Table of change in volume per atom, distance to the site's neighbours, maximum gap near the Fermi level and substitution energy for arsenic-doped crystals

For 19 arsenic-doped crystals, change in volume per atom, distance to the site's neighbours, maximum gap near the Fermi level and substitution energy were computed at the PBE level with VASP 6.6.1, as listed below.

```
crystal,crystal structure,defect,change in volume (%),mean distance to neighbours (Å),max. gap near the Fermi level (eV),substitution energy (eV)
K2S,antifluorite,"As-doped, cell of 24 atoms",2.6,3.36,1.35,2.93
Ca2ZrHfS6,R3,"As-doped, cell of 30 atoms",1.2,2.90,0.46,2.57
InP,zinc blende,"As-doped, cell of 32 atoms",0.7,2.65,0.37,0.02
Ti2Pt2SiGe,P-4m2,"As-doped, cell of 24 atoms",0.2,2.61,0.85,0.77
CdS,I-4m2,"As-doped, −0.5% biaxial strain in the (001) plane, cell of 32 atoms",0.6,2.61,0.74,2.28
AlGaIn4P6,Pm,"As-doped, cell of 24 atoms",1.0,2.58,0.75,0.04
Ag4SeS,Amm2,"As-doped, cell of 24 atoms",1.7,2.57,0.31,1.06
Li8S3O,Pm-3m,"As-doped, cell of 48 atoms",5.0,2.56,2.23,4.20
GaP,I-4m2,"As-doped, +2.4% biaxial strain in the (001) plane, cell of 32 atoms",0.5,2.48,1.15,0.14
NbCu3Se4,P-43m,"As-doped, cell of 32 atoms",0.0,2.45,1.21,1.58
ZnSe,wurtzite,"As-doped, +2% biaxial strain in the (0001) plane, cell of 36 atoms",0.0,2.44,0.96,2.00
MgO,rock salt,"As-doped, cell of 54 atoms",4.9,2.37,2.25,10.51
VCoSi,half-Heusler,"As-doped, cell of 24 atoms",0.6,2.37,0.64,0.48
Al2CS,R3m,"As-doped, −2% biaxial strain in the (0001) plane, cell of 28 atoms",1.2,2.36,0.65,0.54
Si2N2O,Cmc2_1,"As-doped, cell of 30 atoms",2.7,2.29,2.83,6.74
GaAlN2,Cm,"As-doped, cell of 36 atoms",4.8,2.27,1.77,4.05
HfSiC2,P3m1,"As-doped, cell of 32 atoms",3.9,2.24,0.49,2.92
BP,I-4m2,"As-doped, +1.6% biaxial strain in the (001) plane, cell of 32 atoms",0.5,2.07,1.00,0.82
C,diamond,"As-doped, cell of 54 atoms",4.0,1.79,3.74,10.10
```

Mean change in volume per atom: 4.2 % for the 3 entries that contain oxygen, 1.5 % for the rest. As a rule, the entries with larger changes in volume per atom also show higher substitution energies. As-doped AlGaIn4P6 and As-doped ZnSe go against this: As-doped AlGaIn4P6 has the larger change in volume per atom (1.0 % against 0.0 %), yet its substitution energy is lower, 0.04 eV against 2.00 eV. The defects are neutral. Their energies are for atoms exchanged with the pure elements.